**Results for crystals of space group Imm2: entropy at 298 K and shear modulus**

With PET-OMAD-S in UPET 0.3.1, the entropy at 298 K and shear modulus were calculated for 11 crystals of space group Imm2, and the table collects the results.

```
crystal    entropy at 298 K (J/(K·mol of atoms))  shear modulus (GPa)
Al3Sb2P                                       30                   31
B3Sb2As                                       20                   76
AlIn2Sb3                                      41                   23
AlB2P3                                        14                   85
AlIn2P3                                       29                   33
BaSrLi2P2                                     32                   31
AlGaInSb3                                     39                   24
Al2BP3                                        18                   57
Ga3Sb2P                                       35                   32
In3Sb2P                                       41                   21
Sc3AlN4                                       15                   76
```

As a tendency, crystals whose entropy at 298 K is higher have a lower shear modulus. A counterexample is Ga3Sb2P, whose entropy at 298 K of 35 J/(K·mol of atoms) is higher than the 30 J/(K·mol of atoms) of Al3Sb2P, while its shear modulus, 32 GPa, is higher than the 31 GPa found for Al3Sb2P. Of the crystals listed, AlB2P3 has the highest shear modulus, at 85 GPa, and In3Sb2P the lowest shear modulus, at 21 GPa. Along the series Al3Sb2P 31 GPa, Ga3Sb2P 32 GPa, In3Sb2P 21 GPa, in which one element moves down its group, the shear modulus does not change in one direction. The 3 crystals that contain boron have a mean shear modulus of 73 GPa, the others one of 34 GPa.